The mean nearest-neighbour distance, net spin moment per atom and density given here for 9 crystals that contain lithium were calculated, with PBEsol as the method and VASP 6.6.1 as the code. Unlike the other columns, the mean atomic mass is simply worked out from the formula.

```
crystal            mean nearest-neighbour distance (Å)  net moment per atom (μB)  mean atomic mass (u)  density (g/cm³)
LiV2O5 (Pmmn)                                   1.7752                     0.122                 23.60             3.43
Li2Mn3FeO8 (R3m)                                1.8840                     0.277                 25.90             4.55
Li2Mn3CoO8 (R3m)                                1.8847                     0.428                 26.12             4.61
LiMn3Fe2O8 (R3m)                                1.9083                     0.857                 29.39             5.17
NaLiCr2F8 (Immm)                                1.9313                     0.500                 23.83             3.37
Li3Fe3PdO8 (R-3m)                               2.0295                     0.928                 28.18             4.82
Rb2LiMnF6 (Fm-3m)                               2.1538                     0.400                 34.68             4.23
Li2FeS3 (Cmc2_1)                                2.2153                     0.001                 27.65             2.51
Li2FeP2Se6 (P312)                               2.3424                     0.363                 55.05             4.39
```

As a rule, the density tends to be higher where the net spin moment per atom is larger. Against the tendency, the density of NaLiCr2F8 is lower than that of Li2Mn3FeO8 (3.37 g/cm³ against 4.55 g/cm³), even though NaLiCr2F8 has the larger net spin moment per atom (0.500 μB against 0.277 μB). Averaged over the 4 crystals that contain manganese, the density is 4.64 g/cm³. For the rest it is 3.70 g/cm³.